Here are 13 crystals that contain aluminium with their effective hole mass and band gap. The values come from mBJ calculations run in VASP. All structures come from an earlier relaxation with PBEsol. Mean atomic mass is listed for reference. It follows from the formula.

```
crystal,structure,hole mass (mₑ),mean atomic mass (u),band gap (eV)
Al4As3P,Amm2,0.33,45,2.043
GaAlP2,P-4m2,0.35,40,2.413
AlGaBN3,P3m1,0.66,25,4.185
AlGaIn2Te6,P1,0.47,109,1.147
AlGa3In2P6,Cm,0.38,54,2.054
AlFe2SbO6,R3,1.35,36,0.479
AlGa2B3N6,Cm,0.71,24,4.249
GaAlP2,P3m1,0.40,40,2.353
YAl5N6,P2/m,0.63,26,2.872
Al7InN8,Cm,1.19,26,3.549
ScAlInN3,C2/m,0.65,38,2.826
Y2AlGaO6,P-6m2,1.47,37,5.001
YAlN2,Pmmn,0.51,36,1.886
```

The effective hole mass runs from 0.33 mₑ for Al4As3P up to 1.47 mₑ for Y2AlGaO6. On the whole, effective hole mass goes down as mean atomic mass goes up: where the mean atomic mass is higher, the effective hole mass tends to be smaller. This does not hold for Y2AlGaO6 and AlGaBN3, though: the mean atomic mass of Y2AlGaO6 is higher (37 u compared with 25 u), yet its effective hole mass is larger than that of AlGaBN3 (1.47 mₑ compared with 0.66 mₑ). 4 of the crystals contain phosphorus. Their effective hole mass averages 0.36 mₑ, while the others come to 0.85 mₑ. Whether all of these crystals can be made is not something these calculations show. A few exist only on paper.